# Band gap, mean nearest-neighbour distance and formation energy of crystals of space group Pm that contain tellurium

Here we compare band gap, mean nearest-neighbour distance and formation energy for 7 crystals of space group Pm that contain tellurium. The values come from calculations with r2SCAN, run in VASP. The mean atomic mass is not a calculated result. It follows from the formula.

```
crystal,mean atomic mass (u),band gap (eV),mean nearest-neighbour distance (Å),formation energy (eV/atom)
Cd6TeSe3S2,92,0.8,2.611,-0.7182
Zn3CdTe2Se2,90,1.1,2.534,-0.6639
Pb8Te3SeS4,140,0.7,3.057,-0.5924
Zn3HgTe2Se2,101,0.6,2.538,-0.5615
ScGeSnSb3Te8,116,0.0,2.924,-0.1783
In3Ge2BiTe8,123,0.0,2.876,-0.0806
Sn2BiSb3Te8,131,0.0,2.977,-0.0586
```

- Of the crystals listed, 4 contain selenium. On average their band gap is 0.8 eV, against 0.0 eV for the rest.
- Look at formation energy and band gap side by side. A higher formation energy usually comes with a smaller band gap.
- Not every crystal fits. Zn3CdTe2Se2 has a higher formation energy than Cd6TeSe3S2 (−0.6639 eV/atom against −0.7182 eV/atom), but a larger band gap (1.1 eV against 0.8 eV).